Minimum direct gap and mean nearest-neighbour distance of crystals that contain scandium

For 20 crystals that contain scandium, the table gives the minimum direct gap and mean nearest-neighbour distance as obtained from r2SCAN calculations carried out with VASP 6.6.1.

```
crystal             minimum direct gap (eV)  mean nearest-neighbour distance (Å)
ScAl2N3 (I-4m2)                       2.888                                 1.94
Ca2Sc2As2C (P-6m2)                    0.198                                 2.60
ScAl2InN4 (P4/mmm)                    1.470                                 2.15
Y6ScInN8 (R-3m)                       1.268                                 2.40
ScAg2SbS4 (P2/m)                      1.264                                 2.68
Y2Sc3Al3N8 (Cm)                       1.623                                 2.07
ScAlN2 (R3m)                          3.560                                 1.95
K2ScBO4 (F-43m)                       3.602                                 1.98
YSc2In2N5 (R-3m)                      1.583                                 2.31
Sc5InN6 (P2/m)                        0.917                                 2.25
YSc3Al2N6 (Pmm2)                      0.896                                 2.14
YScAlN3 (C2/m)                        1.550                                 2.10
Sc5InN6 (C2/m)                        0.919                                 2.23
BaCaScNbO6 (R3)                       3.728                                 2.11
ScAl3C3 (P6_3/mmc)                    1.704                                 2.06
Sc4S3O3 (P2/m)                        0.503                                 2.25
ScAlO3 (I4/mcm)                       3.188                                 1.91
ScGa3O6 (Cm)                          3.483                                 1.92
LuSc2N3 (Immm)                        1.010                                 2.27
ScAl2BiO6 (R3)                        3.534                                 1.95
```

Crystals with a larger minimum direct gap tend to have a smaller mean nearest-neighbour distance, although the trend is not without exceptions. An exception is found in YSc2In2N5 and YSc3Al2N6, where the crystal with the larger minimum direct gap, YSc2In2N5 (1.583 eV against 0.896 eV), has the larger mean nearest-neighbour distance, 2.31 Å against 2.14 Å. A further exception is found for BaCaScNbO6 and ScAl2N3. The minimum direct gap of BaCaScNbO6 is larger (3.728 eV against 2.888 eV), yet its mean nearest-neighbour distance is larger (2.11 Å against 1.94 Å).